In this exercise we work with 13 point defects in crystals that contain silicon, whose change in volume per atom and distance to the site's neighbours were computed at the PET-OMAD-S level in UPET 0.3.1.

```
crystal	crystal structure	defect	change in volume (%)	mean distance to neighbours (Å)
Ba3Al2Si2	Immm	25% Ge	0.54	2.56
Si	Ia-3	1.56% Bi	1.16	2.70
PtSi	Pnma	6.25% Pd	-0.14	2.66
HfSiC2	P6_3mc	Ga-doped, +0.8% biaxial strain in the (0001) plane, cell of 32 atoms	0.24	2.10
HfTiSi2	P2_1/m	As-doped, cell of 32 atoms	0.39	2.65
BaSi2	Pnma	Rh-doped, cell of 24 atoms	-0.68	2.49
Si4GeC	P3m1	Bi-doped, cell of 24 atoms	3.20	2.32
TaWSi4	Cmmm	V-doped, cell of 36 atoms	-1.05	2.59
MoSiC2	P-4m2	12.5% B	1.99	2.04
Si5Ge3C2	R3m	Ga-doped, cell of 30 atoms	-0.22	2.35
Si7Sn3	R3m	4.76% As	0.69	2.51
SiGe3O8	P2/m	12.5% F	7.98	2.22
Ti3TaSi4	Pmmm	8.33% Zr	1.35	2.83
```

If the crystals are sorted by change in volume per atom, the distance to the site's neighbours column does not follow in any clear way. If only the 3 crystals that contain germanium are taken, the mean change in volume per atom is 3.65 %. Without them it is 0.45 %. Reading down the column, SiGe3O8 with 12.5% F has the largest change in volume per atom, 7.98 %, and V-doped TaWSi4 the smallest, -1.05 %.